### Density of states near the Fermi level, volume per atom and formation energy of crystals of space group R-3m

We calculated the density of states near the Fermi level, volume per atom and formation energy of 12 crystals of space group R-3m. The method was r2SCAN. The program was VASP 6.6.1. The results are collected in the table below.

```
crystal    DOS within 0.2 eV of the Fermi level (states/eV per atom)  volume per atom (Å³)  formation energy (eV/atom)
SnP3                                                            0.21                21.238                      -0.021
ZnPdO2                                                          0.66                11.546                      -0.910
Cu4Pt                                                           0.32                12.528                      -0.050
In3Pb2Se2                                                       0.56                27.911                      -0.057
Hf2Ta3C5                                                        0.26                11.602                      -0.948
SrGaAg2                                                         0.46                24.417                      -0.269
In4C3                                                           0.03                16.998                       0.843
In4BSb4As                                                       0.48                24.650                       0.214
VMoC2                                                           0.55                 9.671                      -0.258
NaSn2As2                                                        0.29                25.896                      -0.322
ZnPbSe2                                                         0.02                23.722                      -0.561
AgAu3Se2                                                        0.46                20.478                       0.073
```

Next, compare the volume per atom with the formation energy. In this table, the two show no clear relation. Let us start with the volume per atom. In3Pb2Se2 has the largest volume per atom in the table, at 27.911 Å³. VMoC2 has the smallest, at 9.671 Å³. Let us compare averages. The 3 crystals that contain carbon have a mean volume per atom of 12.757 Å³. The rest have a mean volume per atom of 21.376 Å³.